### Table of crystals of four elements with Young's modulus and mean nearest-neighbour distance

The table lists Young's modulus and mean nearest-neighbour distance for 11 crystals of four elements. I calculated all values with PBE+D3 in CP2K.

| crystal | Young's modulus (GPa) | mean nearest-neighbour distance (Å) |
|---|---|---|
| Cs3RbBr2Cl2 (I4/mmm) | 14 | 3.56 |
| CsRb3Br2Cl2 (I4/mmm) | 16 | 3.47 |
| NaLaPI (P4/mmm) | 69 | 3.00 |
| In2Ag4SnSb (Pmm2) | 30 | 2.92 |
| Mg3ZnSe2S2 (P4/mmm) | 125 | 2.66 |
| AlInBiAs (Pmm2) | 59 | 2.64 |
| AlInCu2Te4 (I-4) | 54 | 2.62 |
| Zn3Bi2S2Cl8 (C2/m) | 36 | 2.56 |
| Bi4PBrO4 (C2/m) | 81 | 2.44 |
| ZnSnSeC (I2_12_12_1) | 96 | 2.23 |
| SiGe2SnO8 (Pmmm) | 301 | 1.88 |

The mean nearest-neighbour distance and the Young's modulus tend to move in opposite directions here. Compare NaLaPI and Zn3Bi2S2Cl8. The mean nearest-neighbour distance of NaLaPI is larger (3.00 Å against 2.56 Å), but its Young's modulus, 69 GPa, is higher than that of Zn3Bi2S2Cl8, 36 GPa.